## Calculated density, Fermi velocity, density of states near the Fermi level and volume per atom for crystals that contain rhodium

We calculated density, Fermi velocity, density of states near the Fermi level and volume per atom for 10 crystals that contain rhodium. All values come from LDA calculations carried out in SIESTA 5.4.2.

```
crystal,structure,density (g/cm³),mean Fermi velocity (×10⁵ m/s),DOS within 0.2 eV of the Fermi level (states/eV per atom),volume per atom (Å³)
Rh2Ru,Immm,12.825,5.1,0.91,13.2
RhRu,R-3m,12.799,6.4,0.98,13.2
RhRu3,Cu3Au type,12.748,6.4,0.93,13.2
AlAgPtRh,Pmmm,12.516,3.5,0.76,14.4
Co2RhRu,P3m1,11.345,3.6,1.07,11.8
Ga2RhRu,Heusler,10.844,7.8,0.27,13.1
NbCo2Rh,P4/mmm,10.653,3.2,0.88,12.2
RhTe2,CdI2 type,8.439,6.4,0.55,23.5
Al2CuRh,Heusler,7.136,8.6,0.34,12.8
Li2InRh,F-43m,6.512,7.6,0.35,14.8
```

Within this set, there is no evident tendency linking volume per atom with density of states near the Fermi level.